Calculations with SCAN in VASP supplied the effective hole mass and band gap for the 6 crystals of three elements listed here. All structures entered the calculations already relaxed, the relaxation having been done with PBE. The mean atomic mass is included for reference. It depends only on the formula and not on any calculation.

```
crystal	hole mass (mₑ)	band gap (eV)	mean atomic mass (u)
LuTaO4 (C2/c)	1.89	4.5	69.99
Ge4Te3Se (R3m)	0.08	0.4	94.04
Zn3CdO4 (P3m1)	0.40	0.5	46.57
ZrHfS4 (Pc)	0.52	1.1	66.33
Mg4TeSe3 (P-43m)	0.53	2.6	57.72
SrCeO3 (P3m1)	3.15	2.1	55.15
```

Read row by row, the table suggests that the effective hole mass mostly follows the band gap upward. The tendency does not hold everywhere. For LuTaO4, the band gap is 4.5 eV, above the 2.1 eV of SrCeO3, but the effective hole mass of LuTaO4, 1.89 mₑ, is smaller than that of SrCeO3, 3.15 mₑ.